### Volume per atom, minimum direct gap and density across crystals of space group R3m that contain nitrogen

Here are 8 crystals of space group R3m that contain nitrogen. We calculated their volume per atom, minimum direct gap and density with PBE, using VASP. One column doesn't come from the calculations: the mean atomic mass. You get that from the formula.

| crystal | volume per atom (Å³) | minimum direct gap (eV) | density (g/cm³) | mean atomic mass (u) |
|---|---|---|---|---|
| Al2GaB2N5 | 9.00 | 3.405 | 3.974 | 21.5 |
| Sc3GaInN5 | 11.48 | 1.749 | 5.632 | 38.9 |
| YSc2AlN4 | 11.55 | 1.353 | 4.705 | 32.7 |
| YSc2GaN4 | 11.87 | 1.496 | 5.325 | 38.1 |
| Sc4In3N7 | 12.17 | 1.399 | 6.064 | 44.5 |
| YSc2InN4 | 12.70 | 1.568 | 5.717 | 43.7 |
| Y3Sc3InN7 | 13.10 | 1.006 | 5.562 | 43.9 |
| Ga3In2N5 | 13.47 | 0.218 | 6.273 | 50.9 |

The minimum direct gap runs from 0.218 eV for Ga3In2N5 up to 3.405 eV for Al2GaB2N5. The volume per atom and the minimum direct gap mostly pull in opposite directions. The crystals with the larger volume per atom tend to have the smaller minimum direct gap. The trend isn't perfect. Compare YSc2InN4 with YSc2AlN4. Volume per atom: 12.70 Å³ and 11.55 Å³. Minimum direct gap: 1.568 eV and 1.353 eV. So YSc2InN4 has the larger volume per atom, but its minimum direct gap is larger.